### Results for crystals that contain arsenic: density and volume per atom

For 10 crystals that contain arsenic, the density and volume per atom were calculated with PET-OMAD-S, using UPET 0.3.1. The results are given in the table below.

```
crystal        structure  density (g/cm³)  volume per atom (Å³)
In5Sb2As3          I-4m2             5.64                 30.71
In3SbAsP            P3m1             5.41                 29.25
Ga4SbAs2P3            Cm             4.70                 22.71
Ga2AsP             P2_13             5.20                 19.60
CdGeAs2            I-42d             5.56                 25.02
Mg3Sb2As2P2        P-42m             3.71                 26.30
Al2InSbAs2          P3m1             4.62                 26.39
BiAs3Te4Se2         Imm2             7.00                 26.13
CdSn2As2            R-3m             6.91                 24.00
Al2GaIn3As3P3         Cm             4.52                 24.07
```

The largest volume per atom in the table belongs to In5Sb2As3 (30.71 Å³), and the smallest belongs to Ga2AsP (19.60 Å³). In this table, the volume per atom and the density show no clear relation to each other. Density is the mean atomic mass divided by the volume per atom. With the mass in u and the volume in Å³, multiplying the ratio by 1.6605 gives the density in g/cm³. Two crystals with nearly equal volume per atom are Al2InSbAs2 (26.39 Å³) and BiAs3Te4Se2 (26.13 Å³). Their density still differs clearly: 4.62 g/cm³ for Al2InSbAs2, 7.00 g/cm³ for BiAs3Te4Se2. Averaged over the 3 crystals that contain gallium, the volume per atom is 22.13 Å³, compared with 26.83 Å³ for the rest.

Calculations of this kind do not show whether all of these crystals can be made, and some of them exist only on paper.